**Band gap and formation energy computed for crystals of space group Pmn2_1**

For 8 crystals of space group Pmn2_1, the band gap and formation energy were calculated with PBE in VASP and collected in the table below. The column of mean atomic masses was obtained from the formulas, not from the calculations.

| crystal | mean atomic mass (u) | band gap (eV) | formation energy (eV/atom) |
|---|---|---|---|
| ZrHfO4 | 56 | 3.713 | −3.4790 |
| HfGeO4 | 53 | 1.855 | −2.5293 |
| MgZn3O4 | 36 | 1.156 | −1.7458 |
| HfTiNi2Sn2 | 97 | 0.391 | −0.5745 |
| TiCo2MoSi2 | 53 | 0.000 | −0.6865 |
| Ru2B3C | 41 | 0.000 | 0.0232 |
| VMo2N3 | 47 | 0.000 | −0.6382 |
| AuIrGe2 | 134 | 0.000 | −0.0911 |

The crystals with the higher formation energy generally had the smaller band gap. Compared with TiCo2MoSi2, HfTiNi2Sn2 had a higher formation energy, −0.5745 eV/atom against −0.6865 eV/atom, but a larger band gap, 0.391 eV against 0.000 eV, contrary to the tendency. Averaged over the 3 crystals that contain oxygen, the band gap was 2.241 eV, and over the rest 0.078 eV.